Here we collect the lattice parameter a and elastic constant C11 of 10 crystals of space group Fm-3m that contain oxygen. The values come from calculations with PBEsol, run in VASP 6.6.1.

```
crystal    a (Å)  C11 (GPa)
NaCeTi2O6   7.69      370.5
Sr2HfFeO6   7.81      369.9
NaLaTa2O6   7.98      423.5
Rb2TaNbO6   8.05      412.0
Ba2TiTaO6   8.08      328.6
Ba2ZnMoO6   8.09      198.9
SrHf2CdO6   8.15      368.1
Ba2CdWO6    8.33      223.1
Ba2SnPbO6   8.41      253.9
Ba2LaTaO6   8.66      272.0
```

The elastic constant C11 and the lattice parameter a tend to move in opposite directions. A higher elastic constant C11 usually goes with a smaller lattice parameter a. Ba2LaTaO6 and Ba2ZnMoO6 break the pattern. The elastic constant C11 is 272.0 GPa for Ba2LaTaO6 and 198.9 GPa for Ba2ZnMoO6. The lattice parameter a is 8.66 Å for Ba2LaTaO6 and 8.09 Å for Ba2ZnMoO6, so that of Ba2LaTaO6 is larger.